The table below gives maximum atomic spin moment and maximum gap near the Fermi level for 12 point defects in crystals that contain oxygen. All values were obtained from TASK calculations carried out in VASP. The calculations start from structures that had been relaxed with r2SCAN.

```
crystal   crystal structure                      defect  max. spin moment of an atom (μB)  max. gap near the Fermi level (eV)
Sr3AlO4F             I4/mcm  La-doped, cell of 36 atoms                             0.463                               5.948
CaWO4                I4_1/a  Ta-doped, cell of 24 atoms                             0.155                               4.826
La2O3                 P-3m1  Br-doped, cell of 45 atoms                             0.062                               4.430
LiTaO3                  R3c  Al-doped, cell of 40 atoms                             0.304                               4.383
KReO4                I4_1/a  Sr-doped, cell of 24 atoms                             0.313                               4.268
In2Si2O7               C2/m                      25% Nb                             0.767                               4.107
MgMoO4                 C2/m  In-doped, cell of 24 atoms                             0.385                               4.019
ZrO2                 Pca2_1                      25% Ca                             0.584                               4.011
AlBiO3                  R3c  Ti-doped, cell of 40 atoms                             0.933                               2.466
TiO2                 rutile                    12.5% Br                             0.477                               1.168
WO3                  P6/mmm                    11.1% Pt                             0.560                               0.777
Cu2O                  Pn-3m  Ru-doped, cell of 24 atoms                             2.004                               0.252
```

As a rule, though not without exceptions, the crystals with the larger maximum gaps near the Fermi level show the smaller maximum atomic spin moments. An example that departs from the trend is La-doped Sr3AlO4F. Its maximum gap near the Fermi level of 5.948 eV lies above the 4.383 eV of Al-doped LiTaO3, yet its maximum atomic spin moment is larger: 0.463 μB against 0.304 μB. In2Si2O7 with 25% Nb and TiO2 with 12.5% Br also depart from the trend. Although In2Si2O7 with 25% Nb has the larger maximum gap near the Fermi level of the two, 4.107 eV compared with 1.168 eV, its maximum atomic spin moment is larger, 0.767 μB against 0.477 μB.